Computed minimum direct gaps of crystals that contain zirconium

The values of minimum direct gaps shown here for 9 crystals that contain zirconium come from LAK calculations carried out in VASP 6.6.1. The crystal structures were relaxed beforehand with PBE. No calculation is needed for the mean atomic mass, which is fixed by the chemical formula.

| crystal | structure | mean atomic mass (u) | minimum direct gap (eV) |
|---|---|---|---|
| CaZr2SnO6 | P4/mmm | 43.72 | 3.13 |
| ZrHfSnO6 | P3m1 | 53.82 | 3.76 |
| Ba2SrZr3O9 | P4/mmm | 52.00 | 4.17 |
| ZrTiPb2O6 | I4mm | 64.95 | 3.39 |
| Zr2HfSnO8 | P-4m2 | 50.64 | 3.28 |
| Zr2TiPb3O9 | Amm2 | 66.39 | 3.48 |
| ZrSiC2 | P6_3mc | 35.83 | 1.15 |
| KZrAuS3 | Cmcm | 70.58 | 1.03 |
| ZrHf3O8 | Pmm2 | 62.89 | 5.16 |

We see no consistent pattern between the minimum direct gap and the mean atomic mass among these entries. The 3 crystals that contain hafnium have a mean minimum direct gap of 4.07 eV, compared with 2.73 eV for the rest. Of all the entries, ZrHf3O8 comes out with the largest minimum direct gap (5.16 eV) and KZrAuS3 with the smallest minimum direct gap (1.03 eV).

Calculations of this kind do not show whether all of these crystals can be made, and some of them exist only on paper.